The following table gives calculated minimum direct gaps for 15 crystals that contain niobium. The calculations used PBE as implemented in VASP. The calculations start from structures that had already been relaxed with r2SCAN. Mean atomic masses in the table follow from the formulas and are not outputs of the calculations.

| crystal | structure | minimum direct gap (eV) | mean atomic mass (u) |
|---|---|---|---|
| TaNbSe5 | P1 | 0.273 | 95.53 |
| Rb2TaNbO6 | Pmm2 | 2.512 | 54.08 |
| TaNbO5 | Cmmm | 1.321 | 50.55 |
| Sr2NbInO6 | Fm-3m | 3.690 | 47.90 |
| Sr2NbInO6 | P4/mmm | 1.733 | 47.90 |
| Sc2TaNbO8 | Immm | 2.284 | 40.98 |
| Sr2ScNbO6 | P4/mmm | 0.873 | 40.91 |
| Sr2NbAlO6 | P4/mmm | 1.086 | 39.11 |
| Li2TaNbO6 | P4/m | 2.339 | 38.37 |
| Nb2O5 | Pbam | 2.659 | 37.97 |
| Nb2O5 | P2/m | 2.517 | 37.97 |
| Nb2O5 | I4/mmm | 1.061 | 37.97 |
| Li2NbSbO6 | P4/m | 2.393 | 32.45 |
| NbVO5 | Cm | 2.015 | 31.98 |
| Li2NbVO6 | P4/m | 0.976 | 25.37 |

The minimum direct gap ranges from 0.273 eV for TaNbSe5 to 3.690 eV for Sr2NbInO6 (Fm-3m). In these crystals, the minimum direct gap and the mean atomic mass do not appear to be related in any clear way.